Crystals of space group Pmm2: mean nearest-neighbour distance and formation energy

For 13 crystals of space group Pmm2, the mean nearest-neighbour distance and formation energy given below were calculated with SevenNet-l3i5, using SevenNet.

| crystal | mean nearest-neighbour distance (Å) | formation energy (eV/atom) |
|---|---|---|
| MnFe2Ni7Pd2 | 2.51 | -0.0595 |
| Co3RhRu4 | 2.59 | 0.1158 |
| Ti2SnPb3O9 | 2.03 | -2.0060 |
| SrHfTiSnO6 | 2.05 | -2.8158 |
| ZrCo6Mo | 2.46 | -0.1215 |
| Fe4TeSe3 | 2.50 | -0.0573 |
| Al2In2As3P | 2.50 | -0.3822 |
| ZrNi6Mo | 2.49 | -0.2821 |
| Fe4Co3Ni | 2.44 | -0.0882 |
| TiPbSO2 | 2.12 | -1.7847 |
| Sc2Zn4CoPb4 | 2.84 | -0.1117 |
| MnCoPd3Pt3 | 2.74 | -0.1670 |
| ZrNb2Pb3O9 | 2.18 | -2.0810 |

Of the crystals listed, Co3RhRu4 has the highest formation energy (0.1158 eV/atom) and SrHfTiSnO6 the lowest (-2.8158 eV/atom). The table shows a tendency for the mean nearest-neighbour distance to rise with the formation energy. Contrary to this tendency, the mean nearest-neighbour distance of Fe4TeSe3 (2.50 Å) is smaller than that of MnCoPd3Pt3 (2.74 Å), even though the formation energy of Fe4TeSe3 (-0.0573 eV/atom) is higher than that of MnCoPd3Pt3 (-0.1670 eV/atom). Among the crystals, the 4 that contain oxygen average -2.1719 eV/atom in formation energy, against -0.1282 eV/atom for the remainder.